Net spin moments per atom of crystals of three elements

For 8 crystals of three elements, the net spin moments per atom given below were obtained from PBE calculations performed in Quantum ESPRESSO. The mean atomic mass requires no calculation, since it is fixed by the chemical formula.

```
crystal          mean atomic mass (u)  net moment per atom (μB)
Fe4Te3Se (Fmm2)                  85.6                      1.03
LiMnF3 (P6_322)                  23.8                      1.00
TaCoMo (P3m1)                   111.9                      0.71
HfV3O8 (P-4m2)                   38.3                      0.25
CaVS3 (P4mm)                     37.4                      0.20
TaRuO4 (P2_1/c)                  57.7                      0.16
Zn5CuO6 (P31m)                   40.5                      0.08
NiMo6Se8 (R-3)                   84.4                      0.05
```

No clear relation between net spin moment per atom and mean atomic mass is apparent in this table. Among the entries, the largest net spin moment per atom belongs to Fe4Te3Se, at 1.03 μB, and the smallest to NiMo6Se8, at 0.05 μB.